Calculations with MACE-MPA-0 in MACE provide the maximum zone-centre phonon frequency without LO shift, lattice parameter a and elastic constant C12 of 10 crystals with the antifluorite structure, which are given in the table below.

```
crystal  max. phonon at Γ, no LO shift (cm⁻¹)  a (Å)  C12 (GPa)
Mg2Si                                     238   6.34      25.11
Ir2Sb                                     202   6.04     151.97
Mg2Pb                                     188   6.91      25.11
Mg2Sn                                     199   6.77      31.75
Al2Co                                     280   5.62      79.91
Al2Ir                                     312   5.89     117.46
Zn2Ge                                     157   6.03      59.68
V2Ni                                      193   5.60     126.32
Rh2P                                      320   5.52     116.20
Mg2Ge                                     231   6.39      27.36
```

Along Mg2Si 25.11 GPa, Mg2Ge 27.36 GPa, Mg2Sn 31.75 GPa, Mg2Pb 25.11 GPa, where one element descends its group, the elastic constant C12 does not move steadily up or down. A tendency can be seen in the table: a higher elastic constant C12 mostly comes with a smaller lattice parameter a. Ir2Sb and Al2Co form an exception: with elastic constant C12 values of 151.97 GPa and 79.91 GPa, the lattice parameter a of Ir2Sb (6.04 Å) is larger than that of Al2Co (5.62 Å). Averaged over the 4 crystals that contain magnesium, the elastic constant C12 is 27.33 GPa. For the remaining crystals the mean is 108.59 GPa.